### The volumes per atom of crystals that contain gallium

With PET-MAD-S 1.6 in UPET, the volumes per atom were calculated for 10 crystals that contain gallium, and the table collects the results. The mean atomic mass comes from the formula, not from the calculations.

```json
[
  {"crystal": "ScAlGaN3 (I4mm)", "mean atomic mass (u)": 30.61, "volume per atom (Å³)": 9.729},
  {"crystal": "VGaO4 (P2/c)", "mean atomic mass (u)": 30.78, "volume per atom (Å³)": 9.643},
  {"crystal": "GaSi11 (Cm)", "mean atomic mass (u)": 31.55, "volume per atom (Å³)": 15.527},
  {"crystal": "Sc3Ga2N5 (C2/m)", "mean atomic mass (u)": 34.43, "volume per atom (Å³)": 10.649},
  {"crystal": "AlGa5N6 (P31m)", "mean atomic mass (u)": 38.30, "volume per atom (Å³)": 11.208},
  {"crystal": "Al2Ga2AsN3 (Pm)", "mean atomic mass (u)": 38.79, "volume per atom (Å³)": 13.171},
  {"crystal": "Ti6GaIn (P-6m2)", "mean atomic mass (u)": 58.97, "volume per atom (Å³)": 17.163},
  {"crystal": "BaNaGaIn2P4 (P-42m)", "mean atomic mass (u)": 64.84, "volume per atom (Å³)": 27.737},
  {"crystal": "GaAs (NiAs type)", "mean atomic mass (u)": 72.32, "volume per atom (Å³)": 19.186},
  {"crystal": "AlGaRh2 (Heusler)", "mean atomic mass (u)": 75.63, "volume per atom (Å³)": 13.324}
]
```

At the extremes of volume per atom stand BaNaGaIn2P4 with 27.737 Å³ and VGaO4 with 9.643 Å³. Where the volume per atom is larger, the mean atomic mass is mostly higher too. An exception is GaSi11: its volume per atom is larger than that of AlGa5N6 (15.527 Å³ against 11.208 Å³), yet its mean atomic mass is lower (31.55 u against 38.30 u). A further exception is Ti6GaIn. Its volume per atom of 17.163 Å³ is larger than that of AlGaRh2 (13.324 Å³), yet its mean atomic mass of 58.97 u is lower than the 75.63 u of AlGaRh2. A mean volume per atom of 11.189 Å³ holds for the 4 crystals that contain nitrogen, and one of 17.097 Å³ for the others. The volume per atom hardly separates Al2Ga2AsN3 from AlGaRh2, at 13.171 Å³ and 13.324 Å³, while the mean atomic mass does, at 38.79 u and 75.63 u.